Table 1 lists the change in volume per atom and distance to the site's neighbours of 9 point defects in crystals that contain titanium, calculated at the PBE level with ABINIT.

| crystal | crystal structure | defect | change in volume (%) | mean distance to neighbours (Å) |
|---|---|---|---|---|
| TiSi5C6 | P3m1 | 20% P | -0.51 | 1.8719 |
| Ti2CN | R-3m | 25% O | 0.44 | 2.1998 |
| PbTiO3 | P4mm | 25% Al | 0.50 | 1.8058 |
| HfTi2CN2 | P3m1 | 25% Nb, +1% biaxial strain in the (0001) plane | 1.11 | 2.2260 |
| TiC | rock salt | Hf-doped, cell of 32 atoms | 1.61 | 2.2274 |
| Ba2ZrTiO6 | Fm-3m | 16.7% N | 2.10 | 2.1248 |
| LiTi2Ag | P4mm | 25% Hf | 4.14 | 3.0142 |
| ZrTiVN3 | P-3m1 | 16.7% S | 8.54 | 2.6554 |
| TiSiO4 | Pmn2_1 | 12.5% As | 11.55 | 2.5232 |

Across the table, distance to the site's neighbours and change in volume per atom broadly rise together. For HfTi2CN2 with 25% Nb and Ba2ZrTiO6 with 16.7% N, the trend does not hold: the distance to the site's neighbours is 2.2260 Å for HfTi2CN2 with 25% Nb and 2.1248 Å for Ba2ZrTiO6 with 16.7% N, whereas the change in volume per atom is 1.11 % and 2.10 %, respectively, so the change in volume per atom of HfTi2CN2 with 25% Nb is smaller.